Calculated minimum optical phonon frequency and maximum zone-centre phonon frequency without LO shift for crystals of four elements

We calculated minimum optical phonon frequency and maximum zone-centre phonon frequency without LO shift for 8 crystals of four elements with PBEsol+U, using VASP 6.6.1. The table gives the results. Mean atomic masses are taken from the formulas, not from the calculations.

| crystal | structure | min. optical phonon at Γ (cm⁻¹) | mean atomic mass (u) | max. phonon at Γ, no LO shift (cm⁻¹) |
|---|---|---|---|---|
| HfSi2GeO8 | Immm | 43 | 36.3 | 914 |
| Ba2TiPbO6 | Fm-3m | −44 | 62.6 | 742 |
| LiCrAsBr | P3m1 | 90 | 53.4 | 313 |
| LiCrAsCl | P3m1 | 100 | 42.3 | 326 |
| MgZnTeSe | Pmm2 | 53 | 74.1 | 285 |
| ZnAlPSe | R3m | 77 | 50.6 | 436 |
| ZnAlSeN | R3m | 102 | 46.3 | 530 |
| MgMnTeSe | Pmm2 | 56 | 71.5 | 270 |

In most cases, the mean atomic mass decreases as the maximum zone-centre phonon frequency without LO shift increases. The trend does not hold for Ba2TiPbO6 and LiCrAsCl. With 742 cm⁻¹ against 326 cm⁻¹, the maximum zone-centre phonon frequency without LO shift of Ba2TiPbO6 is higher, while its mean atomic mass, 62.6 u against 42.3 u, is higher. Of the crystals listed, HfSi2GeO8 has the highest maximum zone-centre phonon frequency without LO shift (914 cm⁻¹) and MgMnTeSe the lowest maximum zone-centre phonon frequency without LO shift (270 cm⁻¹).

Negative frequencies in the table denote imaginary modes, so the structure is not stable in this form. Not all of these crystals are necessarily possible to make. Calculations like these do not decide this, and some exist only on paper.